Films with (100) faces that contain sulfur, with ionisation energy, surface energy, electron affinity and minimum direct gap

Listed: ionisation energy, surface energy, electron affinity and minimum direct gap of 12 films with (100) faces that contain sulfur, computed with r2SCAN in GPAW.

```
crystal         crystal structure    film  ionisation energy (eV)  surface energy (J/m²)  electron affinity (eV)  minimum direct gap (eV)
InCd2CuS4(100)              I-42m  14.1 Å                    5.07                   1.02                   4.160                    1.151
CdHg4S5(100)                 Imm2   8.3 Å                    5.89                   0.28                   4.690                    1.200
Cd5SeS4(100)                 Imm2   8.3 Å                    6.20                   0.43                   4.205                    1.995
Pb4TeSeS2(100)               C2/m   7.0 Å                    5.35                   0.58                   4.707                    0.697
ZrHfS4(100)                 I-4m2   7.6 Å                    5.97                   0.45                   4.904                    1.550
Cs2S3(100)                 Cmc2_1   7.6 Å                    4.27                   0.19                   2.232                    2.042
GaInS3(100)                  C2/m   8.0 Å                    7.09                   0.31                   5.136                    2.147
Cu2GeS3(100)                 Imm2   9.4 Å                    5.29                   0.40                   4.897                    0.407
SnPbTeS(100)                 Pmmn   8.7 Å                    4.30                   0.20                   3.642                    0.692
RbKS3(100)                 Cmc2_1   7.4 Å                    4.70                   0.29                   2.730                    1.974
BaTeS2(100)               P-42_1m   3.6 Å                    4.50                   0.45                   3.268                    1.232
ZnCd2SeS2(100)              I-4m2   6.1 Å                    5.83                   0.47                   3.912                    1.918
```

Of all entries, GaInS3(100) has the largest electron affinity (5.136 eV) and Cs2S3(100) the smallest (2.232 eV). Where the electron affinity is larger, the ionisation energy is usually higher as well. The trend is not followed by Cu2GeS3(100) and Cd5SeS4(100). The electron affinity of Cu2GeS3(100) is larger (4.897 eV, against 4.205 eV for Cd5SeS4(100)), while the ionisation energy of Cu2GeS3(100), at 5.29 eV, is lower than the 6.20 eV of Cd5SeS4(100). With almost equal electron affinity, 4.160 eV for InCd2CuS4(100) and 4.205 eV for Cd5SeS4(100), the two still differ clearly in ionisation energy (5.07 eV and 6.20 eV).